## Table of density of states near the Fermi level and defect formation energy for point defects in crystals that contain titanium

None of the numbers below were measured. The density of states near the Fermi level and defect formation energy of these 13 point defects in crystals that contain titanium were calculated with PBE in Quantum ESPRESSO.

<table>
<tr><th>crystal</th><th>crystal structure</th><th>defect</th><th>DOS within 0.4 eV of the Fermi level (states/eV per atom)</th><th>defect formation energy (eV)</th></tr>
<tr><td>TiVCN</td><td>R3m</td><td>H interstitial, cell of 29 atoms</td><td>0.434</td><td>1.56</td></tr>
<tr><td>TiVO4</td><td>Cmmm</td><td>Ti-on-V antisite, +1% biaxial strain in the (001) plane, cell of 24 atoms</td><td>0.333</td><td>-2.12</td></tr>
<tr><td>Ti4NbN5</td><td>C2/m</td><td>N vacancy (next to 2 Nb and 4 Ti), cell of 29 atoms</td><td>0.451</td><td>2.14</td></tr>
<tr><td>Hf2Ti2P3</td><td>R3</td><td>Hf vacancy (next to 6 P and 3 Ti), cell of 27 atoms</td><td>0.583</td><td>2.13</td></tr>
<tr><td>ZrTiC2</td><td>R-3m</td><td>Ti vacancy, cell of 27 atoms</td><td>0.292</td><td>8.82</td></tr>
<tr><td>Ti2Ag</td><td>I4/mmm</td><td>Ag vacancy, cell of 26 atoms</td><td>0.812</td><td>1.38</td></tr>
<tr><td>Ti2TaAl11Ni2</td><td>P4mm</td><td>Ni vacancy (next to 12 Al), cell of 31 atoms</td><td>0.435</td><td>2.24</td></tr>
<tr><td>TiTaCN</td><td>R3m</td><td>Ti vacancy, cell of 27 atoms</td><td>0.273</td><td>3.79</td></tr>
<tr><td>Ti2AlCu</td><td>Pmmm</td><td>Cu-on-Al antisite, cell of 32 atoms</td><td>1.033</td><td>0.81</td></tr>
<tr><td>TiIr2RuO8</td><td>Cmm2</td><td>Ir vacancy (site 2 of 2), cell of 23 atoms</td><td>0.579</td><td>2.50</td></tr>
<tr><td>Ti4H5</td><td>P-42m</td><td>H vacancy (site 1 of 3), cell of 35 atoms</td><td>0.574</td><td>0.92</td></tr>
<tr><td>Ti2O</td><td>CdI2 type</td><td>O vacancy, cell of 26 atoms</td><td>0.533</td><td>5.27</td></tr>
<tr><td>KLiTi4O8</td><td>F-43m</td><td>O interstitial, cell of 29 atoms</td><td>0.224</td><td>-3.47</td></tr>
</table>

In this table, density of states near the Fermi level and defect formation energy show no clear connection. The 3 crystals that contain carbon have a mean density of states near the Fermi level of 0.333 states/eV per atom, compared with 0.556 states/eV per atom for the rest. Of all the crystals here, the Cu-on-Al antisite in Ti2AlCu has the highest density of states near the Fermi level (1.033 states/eV per atom) and the O interstitial in KLiTi4O8 the lowest (0.224 states/eV per atom). All defects are taken as neutral. Their energies assume that atoms are exchanged with the pure elements.